**Calculated density and minimum optical phonon frequency of crystals of two elements**

This table collects our MACE-MPA-0 results for the density and minimum optical phonon frequency of 8 crystals of two elements. We run all calculations in MACE 0.3.16.

```
crystal   structure  density (g/cm³)  min. optical phonon at Γ (cm⁻¹)
Li3Bi      P6_3/mmc            4.562                             40.0
NiMo3          P2/m            9.894                             55.2
InCu3    Cu3Au type            8.799                             95.6
Al2Mo        I4/mmm            5.490                            169.4
TiAu4          I4/m           15.934                             58.1
GdSn3    Cu3Au type            8.086                             62.4
CdTe         P6_422            6.194                             25.4
ZrO2       fluorite            5.964                            180.3
```

In this table, minimum optical phonon frequency and density show no clear relation. Of all entries, TiAu4 shows the highest density (15.934 g/cm³) and Li3Bi the lowest density (4.562 g/cm³).